## Maximum gap near the Fermi level and maximum atomic spin moment in a set of point defects in crystals that contain oxygen

Below are the maximum gap near the Fermi level and maximum atomic spin moment of 8 point defects in crystals that contain oxygen. They were calculated with PBEsol. The program was VASP.

| crystal | crystal structure | defect | max. gap near the Fermi level (eV) | max. spin moment of an atom (μB) |
|---|---|---|---|---|
| BaTiO3 | Pmm2 | 8.33% C, +1.5% biaxial strain in the (100) plane | 0.658 | 0.690 |
| HfSnO4 | Cmmm | Sn vacancy, +3% biaxial strain in the (001) plane, cell of 23 atoms | 2.449 | 0.642 |
| ZrTiPb2O6 | Pmm2 | 8.33% F | 2.133 | 0.485 |
| Sr2HfTiO6 | I4/m | 8.33% N | 1.918 | 0.451 |
| Al3GaO6 | Cm | Pb-doped, cell of 30 atoms | 1.920 | 0.262 |
| MgZnMo2O8 | P2 | Ta-doped, cell of 24 atoms | 2.493 | 0.097 |
| La3ScO6 | R3 | Hf-doped, cell of 30 atoms | 2.832 | 0.088 |
| Mg2TiGeO6 | R3 | Ga-doped, cell of 40 atoms | 3.341 | 0.085 |

The table shows a tendency. The maximum atomic spin moment mostly falls as the maximum gap near the Fermi level grows. Compare the Sn vacancy in HfSnO4 with Sr2HfTiO6 with 8.33% N. The maximum gap near the Fermi level is larger for the Sn vacancy in HfSnO4 (2.449 eV against 1.918 eV). The maximum atomic spin moment is larger for the Sn vacancy in HfSnO4 (0.642 μB against 0.451 μB). This runs against the tendency.

In maximum gap near the Fermi level, the Sn vacancy in HfSnO4 and Ta-doped MgZnMo2O8 hardly differ (2.449 eV and 2.493 eV). In maximum atomic spin moment they differ clearly (0.642 μB and 0.097 μB). The largest maximum atomic spin moment belongs to BaTiO3 with 8.33% C. The smallest maximum atomic spin moment belongs to Ga-doped Mg2TiGeO6.